# Table of longitudinal speed of sound, maximum zone-centre phonon frequency without LO shift and phonon-limited resistivity at 300 K for crystals that contain titanium

The table gives calculated values for 16 crystals that contain titanium. It shows the longitudinal speed of sound, maximum zone-centre phonon frequency without LO shift and phonon-limited resistivity at 300 K. We used PBEsol in the unnamed plane-wave code for all of them.

```
crystal        structure  longitudinal speed of sound (km/s)  max. phonon at Γ, no LO shift (cm⁻¹)  resistivity from phonons at 300 K (μΩ cm)
Ti6C5               C2/m                               9.640                                720.04                                         16
Ti2CO               R-3m                               9.126                                698.18                                         13
TiNbN2             P-3m1                               8.711                                691.19                                         46
HfTi2C2N            I4mm                               8.047                                687.92                                         19
TiTa2N3             Amm2                               7.122                                591.11                                         29
Ti2AlCu             P4mm                               6.378                                295.58                                         58
Ti3AlRu2          P4/mmm                               6.357                                353.48                                         54
TiNbB               P3m1                               6.259                                588.20                                         35
Ti2VWSi4            Pmm2                               6.106                                434.62                                         21
HfTiC               Cmmm                               6.064                                664.08                                         25
Ti2TaGe6            C222                               5.843                                287.39                                         18
Ti2CuMo           P4/mmm                               5.532                                298.61                                         28
Ti2Al2NiCu2Pt      P-4m2                               5.466                                329.66                                         65
TiAl2Pt           P4/mmm                               5.344                                326.46                                         24
TiCu2Ag            I-4m2                               4.931                                259.73                                         34
TiTaW2              Cmm2                               4.612                                225.16                                         26
```

Of all the crystals, Ti6C5 has the highest longitudinal speed of sound (9.640 km/s). TiTaW2 has the lowest longitudinal speed of sound (4.612 km/s). In most cases, a higher longitudinal speed of sound goes with a higher maximum zone-centre phonon frequency without LO shift. There may be exceptions. Ti2AlCu and HfTiC go against this trend. The longitudinal speed of sound of Ti2AlCu is higher (6.378 km/s against 6.064 km/s). But its maximum zone-centre phonon frequency without LO shift is lower (295.58 cm⁻¹ against 664.08 cm⁻¹). The mean longitudinal speed of sound is 8.219 km/s for the 4 crystals that contain carbon. It is 6.055 km/s for the other crystals.